**Table of mean nearest-neighbour distance, formation energy and density for crystals of space group Cm that contain germanium**

The values in the following table are the mean nearest-neighbour distance, formation energy and density of 12 crystals of space group Cm that contain germanium. I obtained them from r2SCAN calculations carried out in VASP.

```json
[
  {"crystal": "GeSnSb2Te5", "mean nearest-neighbour distance (Å)": 2.8787, "formation energy (eV/atom)": -0.0966, "density (g/cm³)": 6.024},
  {"crystal": "Ge3Sn2Te4Se", "mean nearest-neighbour distance (Å)": 2.8145, "formation energy (eV/atom)": -0.1363, "density (g/cm³)": 5.944},
  {"crystal": "NbMo2Si5Ge", "mean nearest-neighbour distance (Å)": 2.6198, "formation energy (eV/atom)": -0.3759, "density (g/cm³)": 6.539},
  {"crystal": "NbW3Si7Ge", "mean nearest-neighbour distance (Å)": 2.6158, "formation energy (eV/atom)": -0.2922, "density (g/cm³)": 9.096},
  {"crystal": "Ge2SnS3", "mean nearest-neighbour distance (Å)": 2.5169, "formation energy (eV/atom)": -0.2483, "density (g/cm³)": 4.335},
  {"crystal": "Si3Ge2Sn3", "mean nearest-neighbour distance (Å)": 2.5152, "formation energy (eV/atom)": 0.1915, "density (g/cm³)": 4.669},
  {"crystal": "TiCu4GeSe6", "mean nearest-neighbour distance (Å)": 2.3896, "formation energy (eV/atom)": -0.4912, "density (g/cm³)": 5.435},
  {"crystal": "Al2Co4SiGe3", "mean nearest-neighbour distance (Å)": 2.3380, "formation energy (eV/atom)": -0.2702, "density (g/cm³)": 6.910},
  {"crystal": "Si3GeSnC", "mean nearest-neighbour distance (Å)": 2.1340, "formation energy (eV/atom)": 0.3853, "density (g/cm³)": 4.206},
  {"crystal": "Si6GeSn2C3", "mean nearest-neighbour distance (Å)": 2.0731, "formation energy (eV/atom)": 0.3573, "density (g/cm³)": 4.093},
  {"crystal": "Si5Ge2C3", "mean nearest-neighbour distance (Å)": 2.0003, "formation energy (eV/atom)": 0.1607, "density (g/cm³)": 3.855},
  {"crystal": "Si3GeC2", "mean nearest-neighbour distance (Å)": 1.9764, "formation energy (eV/atom)": 0.1567, "density (g/cm³)": 3.784}
]
```

Where one crystal has a higher density than another, its mean nearest-neighbour distance is usually larger too. NbW3Si7Ge has a higher density than GeSnSb2Te5 (9.096 g/cm³ against 6.024 g/cm³), yet its mean nearest-neighbour distance is smaller: 2.6158 Å against 2.8787 Å. Al2Co4SiGe3 and Ge3Sn2Te4Se depart from the tendency as well. Although Al2Co4SiGe3 has the higher density of the two (6.910 g/cm³ versus 5.944 g/cm³), its mean nearest-neighbour distance (2.3380 Å) is smaller than that of Ge3Sn2Te4Se (2.8145 Å). No crystal here exceeds the mean nearest-neighbour distance of GeSnSb2Te5, which is 2.8787 Å, and none falls below that of Si3GeC2, which is 1.9764 Å.